Computed maximum shift of a host atom and outward shift of the neighbours of point defects in crystals that contain silicon

This table holds calculated values, not measured ones: the maximum shift of a host atom and outward shift of the neighbours of 14 point defects in crystals that contain silicon, obtained with MACE-MPA-0 in MACE.

<table>
<tr><th>crystal</th><th>crystal structure</th><th>defect</th><th>max. shift of a host atom (Å)</th><th>mean outward shift of neighbours (Å)</th></tr>
<tr><td>SiGe2SnO8</td><td>Cmmm</td><td>O vacancy (next to 2 Ge and 1 Sn), cell of 23 atoms</td><td>0.78</td><td>−0.20</td></tr>
<tr><td>Si4SnC5</td><td>R3m</td><td>C-on-Si antisite (site 3 of 4), cell of 40 atoms</td><td>0.31</td><td>−0.20</td></tr>
<tr><td>SiSn</td><td>R3m</td><td>Si-on-Sn antisite (site 3 of 5), cell of 30 atoms</td><td>0.24</td><td>−0.19</td></tr>
<tr><td>RuMo3Si8</td><td>Cmmm</td><td>Mo vacancy (site 1 of 2), cell of 23 atoms</td><td>0.17</td><td>−0.12</td></tr>
<tr><td>BaSi2</td><td>Pnma</td><td>Si vacancy (site 3 of 3), cell of 23 atoms</td><td>0.16</td><td>−0.07</td></tr>
<tr><td>HfSiO4</td><td>F-43m</td><td>O vacancy, cell of 23 atoms</td><td>0.16</td><td>−0.13</td></tr>
<tr><td>MoSi4C5</td><td>P3m1</td><td>Mo-on-Si antisite (site 2 of 4), cell of 40 atoms</td><td>0.12</td><td>0.10</td></tr>
<tr><td>NiPtSi2</td><td>P4mm</td><td>Pt vacancy, cell of 31 atoms</td><td>0.12</td><td>−0.07</td></tr>
<tr><td>TiSi4C5</td><td>R3m</td><td>Ti-on-Si antisite (site 2 of 4), cell of 40 atoms</td><td>0.11</td><td>0.09</td></tr>
<tr><td>CoSi</td><td>P2_13</td><td>Si vacancy, cell of 31 atoms</td><td>0.10</td><td>−0.02</td></tr>
<tr><td>W3Si4Ge2</td><td>Fmm2</td><td>Si vacancy (next to 5 Si and 5 W), cell of 26 atoms</td><td>0.10</td><td>0.01</td></tr>
<tr><td>CoAuSi4</td><td>C2/m</td><td>Si-on-Au antisite, −0.8% biaxial strain in the (10-10) plane, cell of 24 atoms</td><td>0.09</td><td>−0.06</td></tr>
<tr><td>SiC</td><td>P6_3mc</td><td>C vacancy (site 1 of 2), cell of 31 atoms</td><td>0.06</td><td>−0.05</td></tr>
<tr><td>Si9Ge</td><td>Cm</td><td>Ge-on-Si antisite (site 2 of 9), cell of 30 atoms</td><td>0.03</td><td>0.03</td></tr>
</table>

I find the largest maximum shift of a host atom for the O vacancy in SiGe2SnO8, 0.78 Å, and the smallest for the Ge-on-Si antisite in Si9Ge, 0.03 Å. Crystals with a larger outward shift of the neighbours mostly have a smaller maximum shift of a host atom. Compare the Mo-on-Si antisite in MoSi4C5 with the C vacancy in SiC. Although the Mo-on-Si antisite in MoSi4C5 has the larger outward shift of the neighbours, 0.10 Å against −0.05 Å, its maximum shift of a host atom of 0.12 Å is larger than that of the C vacancy in SiC, 0.06 Å. Another case I want to point out involves the Ti-on-Si antisite in TiSi4C5 and the Si-on-Au antisite in CoAuSi4. I obtain an outward shift of the neighbours of 0.09 Å for the Ti-on-Si antisite in TiSi4C5 and −0.06 Å for the Si-on-Au antisite in CoAuSi4, so the Ti-on-Si antisite in TiSi4C5 has the larger outward shift of the neighbours. The maximum shift of a host atom of the Ti-on-Si antisite in TiSi4C5, however, is larger, with 0.11 Å for the Ti-on-Si antisite in TiSi4C5 against 0.09 Å for the Si-on-Au antisite in CoAuSi4. The 3 crystals that contain tin have a mean maximum shift of a host atom of 0.44 Å, the others one of 0.11 Å.